Crystals of two elements compared by volume per atom and density

This brief covers 16 crystals of two elements. For each, it gives volume per atom and density. The values come from revPBE+D3(BJ) calculations run in VASP.

```json
[
  {"crystal": "LaTe (rock salt)", "volume per atom (Å³)": 32.3, "density (g/cm³)": 6.8},
  {"crystal": "Mg3Sb2 (P-3m1)", "volume per atom (Å³)": 24.7, "density (g/cm³)": 4.3},
  {"crystal": "GaAs (zinc blende)", "volume per atom (Å³)": 22.6, "density (g/cm³)": 5.3},
  {"crystal": "ZnSe (zinc blende)", "volume per atom (Å³)": 22.4, "density (g/cm³)": 5.4},
  {"crystal": "CdSe (rock salt)", "volume per atom (Å³)": 22.4, "density (g/cm³)": 7.1},
  {"crystal": "Nb3Sn (Pm-3n)", "volume per atom (Å³)": 17.8, "density (g/cm³)": 9.3},
  {"crystal": "InPd (CsCl type)", "volume per atom (Å³)": 17.0, "density (g/cm³)": 10.8},
  {"crystal": "MoS2 (P6_3/mmc)", "volume per atom (Å³)": 16.5, "density (g/cm³)": 5.4},
  {"crystal": "Ta2N (CdI2 type)", "volume per atom (Å³)": 13.1, "density (g/cm³)": 15.8},
  {"crystal": "NiSi2 (fluorite)", "volume per atom (Å³)": 12.7, "density (g/cm³)": 5.0},
  {"crystal": "Cu3Au (Cu3Au type)", "volume per atom (Å³)": 12.6, "density (g/cm³)": 12.8},
  {"crystal": "AlN (wurtzite)", "volume per atom (Å³)": 10.3, "density (g/cm³)": 3.3},
  {"crystal": "TiH (wurtzite)", "volume per atom (Å³)": 9.4, "density (g/cm³)": 4.3},
  {"crystal": "BN (R3m)", "volume per atom (Å³)": 8.4, "density (g/cm³)": 2.4},
  {"crystal": "AlN (rock salt)", "volume per atom (Å³)": 8.1, "density (g/cm³)": 4.2},
  {"crystal": "YbH3 (Fm-3m)", "volume per atom (Å³)": 7.7, "density (g/cm³)": 9.5}
]
```

The highest density belongs to Ta2N, at 15.8 g/cm³. The lowest belongs to BN, at 2.4 g/cm³. No clear trend links the density to the volume per atom here. The density follows from two quantities. These are the mean atomic mass and the volume per atom. Dividing the first by the second, in u and Å³, and multiplying by 1.6605 yields g/cm³.